**Computed density of states near the Fermi level and formation energy across crystals of space group P-3m1 that contain antimony**

The table lists density of states near the Fermi level and formation energy for 7 crystals of space group P-3m1 that contain antimony, calculated with PBEsol in GPAW. Unlike the other values, the mean atomic mass follows directly from the formula.

| crystal | DOS within 0.2 eV of the Fermi level (states/eV per atom) | mean atomic mass (u) | formation energy (eV/atom) |
|---|---|---|---|
| SrCu2Sb2 | 0.441 | 91.65 | −0.306 |
| ZrCu2Sb2 | 0.379 | 92.37 | −0.252 |
| SrZn2Sb2 | 0.040 | 92.38 | −0.467 |
| AlIn2Sb3 | 0.576 | 103.65 | 0.008 |
| GaIn2Sb3 | 0.585 | 110.77 | 0.013 |
| SrSn2Sb2 | 0.560 | 113.71 | −0.309 |
| In2AuSb3 | 0.539 | 131.98 | −0.037 |

Of all entries, SrZn2Sb2 shows the lowest density of states near the Fermi level, 0.040 states/eV per atom, and GaIn2Sb3 the highest density of states near the Fermi level, 0.585 states/eV per atom. Crystals with a higher formation energy tend to have a higher density of states near the Fermi level as well. Not every pair follows the rule. The formation energy of ZrCu2Sb2 is higher than that of SrSn2Sb2, −0.252 eV/atom against −0.309 eV/atom, yet its density of states near the Fermi level, 0.379 states/eV per atom, is lower than that of SrSn2Sb2, 0.560 states/eV per atom.